**Volume per atom, minimum direct gap and density of crystals of space group I4/mmm, calculated**

Calculated values of volume per atom, minimum direct gap and density follow for 7 crystals of space group I4/mmm. Method: WC. Program: GPAW. The calculations do not give the mean atomic mass. The formula fixes it.

| crystal | mean atomic mass (u) | volume per atom (Å³) | minimum direct gap (eV) | density (g/cm³) |
|---|---|---|---|---|
| SiPb2O4 | 72.4 | 12.739 | 2.09 | 9.4 |
| Pb3Te2Se | 159.3 | 31.658 | 0.25 | 8.4 |
| BaO2 | 56.4 | 16.285 | 2.04 | 5.8 |
| Sr2ZnN2 | 53.7 | 18.577 | 0.80 | 4.8 |
| Sc2SeO2 | 40.2 | 14.423 | 2.02 | 4.6 |
| Li3ICl2 | 36.4 | 20.107 | 4.79 | 3.0 |
| CaC2 | 21.4 | 15.376 | 2.20 | 2.3 |

The trend is positive. Crystals whose density is higher usually show a higher mean atomic mass. An exception: SiPb2O4 has a higher density than Pb3Te2Se (9.4 g/cm³, 8.4 g/cm³), but a lower mean atomic mass (72.4 u, 159.3 u). The volume per atom of Pb3Te2Se is 31.658 Å³. For SiPb2O4 it is 12.739 Å³. This is why Pb3Te2Se is less dense, even with heavier atoms. Density equals mean atomic mass divided by volume per atom. The density of SiPb2O4 is the highest in the set (9.4 g/cm³). The density of CaC2 is the lowest (2.3 g/cm³).